Lattice parameter a, formation energy and density of states near the Fermi level of crystals of space group R3m that contain nitrogen

For 7 crystals of space group R3m that contain nitrogen, the table gives lattice parameter a, formation energy and density of states near the Fermi level. The values come from PBE+D3(BJ) calculations run in CP2K 2026.2. The mean atomic mass follows directly from each formula and is not a result of the calculations.

| crystal | a (Å) | formation energy (eV/atom) | mean atomic mass (u) | DOS within 0.2 eV of the Fermi level (states/eV per atom) |
|---|---|---|---|---|
| Ag2HN | 4.065 | 0.6551 | 58 | 0.183 |
| Cu2HN | 3.595 | 0.5887 | 36 | 0.161 |
| InBSbN | 3.649 | 0.0999 | 65 | 0.126 |
| GaInAsN | 3.783 | -0.0749 | 68 | 0.102 |
| Ga2AsN | 3.602 | -0.0813 | 57 | 0.129 |
| SnPbNCl | 3.692 | -0.1351 | 94 | 0.184 |
| AlBSbN | 3.411 | -0.1994 | 43 | 0.143 |

Of all entries, Ag2HN has the largest lattice parameter a (4.065 Å) and AlBSbN the smallest (3.411 Å). As a rule, the entries with a higher mean atomic mass are also those with a larger lattice parameter a. The trend does not hold for SnPbNCl and Ag2HN. Although the mean atomic mass of SnPbNCl is higher (94 u versus 58 u), its lattice parameter a is smaller (3.692 Å versus 4.065 Å).